Using PBE in VASP 6.6.1, we calculated the formation energy, volume per atom, density and minimum direct gap of 7 crystals that contain lithium, which the table below summarizes.

| crystal | structure | formation energy (eV/atom) | volume per atom (Å³) | density (g/cm³) | minimum direct gap (eV) |
|---|---|---|---|---|---|
| LiTaS2 | P6_3/mmc | -1.0556 | 18.8 | 5.556 | 0.75 |
| Li2GaInO4 | P-6m2 | -1.6804 | 12.6 | 4.327 | 2.01 |
| NaLiO | P6_3/mmc | -1.4760 | 10.9 | 2.334 | 2.87 |
| LiAgCl2 | R-3m | -1.1232 | 19.8 | 3.899 | 2.89 |
| BaLiB3S6 | Cc | -0.9369 | 23.2 | 2.402 | 2.90 |
| CsLiTa2O6 | R3m | -2.4935 | 13.8 | 7.192 | 2.94 |
| LiAgCl2 | P4/mmm | -1.1115 | 20.4 | 3.775 | 3.51 |

Where the volume per atom is larger, the formation energy is usually higher too. Compared with NaLiO, CsLiTa2O6 has a larger volume per atom (13.8 Å³ against 10.9 Å³) but a lower formation energy (-2.4935 eV/atom against -1.4760 eV/atom), contrary to the trend. The highest formation energy in the set belongs to BaLiB3S6, at -0.9369 eV/atom, while CsLiTa2O6 has the lowest formation energy, at -2.4935 eV/atom.